Using PET-OMAD-S in UPET, we calculated the isotopically pure lattice thermal conductivity at 300 K and Grüneisen parameter of 7 crystals that contain scandium, and the results are listed below. The mean atomic mass is not a calculated result. It follows directly from the formula.

| crystal | lattice thermal conductivity at 300 K, single isotopes (W/(m K)) | mean atomic mass (u) | Grüneisen parameter at 300 K |
|---|---|---|---|
| ScAlN2 (P3m1) | 72.77 | 25 | 0.59 |
| ScAlN2 (P-4m2) | 95.00 | 25 | 0.79 |
| ScPO4 (I4_1/amd) | 16.29 | 23 | 0.89 |
| ScPtSb (half-Heusler) | 12.54 | 121 | 1.54 |
| ScPdSb (half-Heusler) | 12.90 | 91 | 1.61 |
| YScInN3 (P3m1) | 8.45 | 48 | 1.89 |
| LaScO3 (P-6m2) | 10.72 | 46 | 2.38 |

On the whole, Grüneisen parameter and isotopically pure lattice thermal conductivity at 300 K pull in opposite directions here: where the Grüneisen parameter is larger, the isotopically pure lattice thermal conductivity at 300 K is usually lower. Counterexample: ScAlN2 (P-4m2), Grüneisen parameter 0.79, isotopically pure lattice thermal conductivity at 300 K 95.00 W/(m K), against ScAlN2 (P3m1), Grüneisen parameter 0.59, isotopically pure lattice thermal conductivity at 300 K 72.77 W/(m K). The Grüneisen parameter is larger for ScAlN2 (P-4m2), the isotopically pure lattice thermal conductivity at 300 K higher. Of all entries, LaScO3 has the largest Grüneisen parameter at 2.38, and ScAlN2 (P3m1) has the smallest Grüneisen parameter at 0.59.